The table below gives the band gap, mean nearest-neighbour distance and electron affinity of 14 films with (001) faces that contain oxygen, calculated with LDA in VASP 6.6.1.

| crystal | crystal structure | film | band gap (eV) | mean nearest-neighbour distance (Å) | electron affinity (eV) |
|---|---|---|---|---|---|
| Na4Br2O(001) | I4/mmm | 21.8 Å | 2.1 | 2.41 | 2.37 |
| BaSrSnO4(001) | – | 13 Å, Sr at the surface | 2.8 | 2.21 | 2.12 |
| Mg2SO(001) | – | 8 Å, S at the surface | 0.4 | 2.12 | 4.26 |
| MgO(001) | rock salt | 12.5 Å | 3.8 | 2.08 | 1.71 |
| HfO2(001) | rutile | 8.0 Å | 3.2 | 1.98 | 2.32 |
| ZnSnO3(001) | C2/m | 11.6 Å | 1.7 | 1.93 | 6.35 |
| ScTaO4(001) | P2/c | 10.1 Å | 3.2 | 1.92 | 3.79 |
| TiO2(001) | I4_1/amd | 7.1 Å | 1.5 | 1.91 | 5.00 |
| Ta2O5(001) | C2/m | 6.9 Å | 2.5 | 1.90 | 4.19 |
| AlGaO3(001) | C2/m | 5.5 Å | 2.1 | 1.89 | 5.20 |
| AgTcO4(001) | I4_1/a | 8.3 Å | 1.0 | 1.83 | 6.10 |
| MgTi2O5(001) | Cmcm | 4.9 Å | 2.7 | 1.80 | 3.52 |
| SiO2(001) | P4_32_12 | 15.5 Å | 3.7 | 1.60 | 4.41 |
| BaCO3(001) | Pnma | 17.7 Å | 3.7 | 1.56 | 0.74 |

The band gap ranges from 0.4 eV for Mg2SO(001) to 3.8 eV for MgO(001). The band gap and the electron affinity tend to move in opposite directions: crystals with a larger band gap mostly show a smaller electron affinity. This does not hold for SiO2(001) and Na4Br2O(001). The band gap of SiO2(001) is larger, at 3.7 eV against 2.1 eV, but its electron affinity is larger, at 4.41 eV against 2.37 eV. Likewise, ZnSnO3(001) has a larger band gap than Mg2SO(001), at 1.7 eV against 0.4 eV, but a larger electron affinity, at 6.35 eV against 4.26 eV.